Elastic constant C44 and Fermi velocity of crystals that contain oxygen

This table holds calculated values of the elastic constant C44 and Fermi velocity for 7 crystals that contain oxygen. All calculations used PBE and were run in VASP.

\begin{tabular}{lrrr}
\hline
crystal & structure & C44 (GPa) & mean Fermi velocity (×10⁵ m/s) \\
\hline
YO & rock salt & 58.4 & 8.4 \\
ReO3 & ReO3 type & 67.2 & 8.3 \\
TcO3 & ReO3 type & 69.1 & 7.4 \\
OsO3 & ReO3 type & 65.2 & 6.8 \\
YPbPO & P4/mmm & 29.6 & 5.4 \\
NaInO & P4/mmm & 33.6 & 5.3 \\
Cu2SeO & P-4m2 & 2.3 & 4.6 \\
\hline
\end{tabular}

As a rule, the Fermi velocity tends to be higher where the elastic constant C44 is higher. Against the tendency, the Fermi velocity of TcO3 is lower than that of YO (7.4 ×10⁵ m/s against 8.4 ×10⁵ m/s), even though TcO3 has the higher elastic constant C44 (69.1 GPa against 58.4 GPa). Of all entries, YO has the highest Fermi velocity (8.4 ×10⁵ m/s), while Cu2SeO has the lowest (4.6 ×10⁵ m/s).